## Fermi velocity and density across elemental crystals

The numbers below are calculated, not measured: Fermi velocity and density for 7 elemental crystals, obtained with vdW-DF-cx in SIESTA.

| crystal | structure | mean Fermi velocity (×10⁵ m/s) | density (g/cm³) |
|---|---|---|---|
| S | Cmmm | 14.8 | 3.1 |
| Se | Pm-3m | 15.6 | 5.7 |
| Te | Pm-3m | 15.7 | 6.5 |
| Zn | hcp | 14.7 | 8.0 |
| Ag | P6_3/mmc | 13.9 | 10.5 |
| Ru | hcp | 6.5 | 12.5 |
| W | bcc | 8.3 | 19.2 |

As a rough rule, crystals with a higher density here tend to have a lower Fermi velocity, though not in every case. Compare Te with S. Although Te has the higher density, 6.5 g/cm³ against 3.1 g/cm³, its Fermi velocity of 15.7 ×10⁵ m/s is higher than that of S, 14.8 ×10⁵ m/s. If you sort by density, W comes out on top with 19.2 g/cm³ and S at the bottom with 3.1 g/cm³.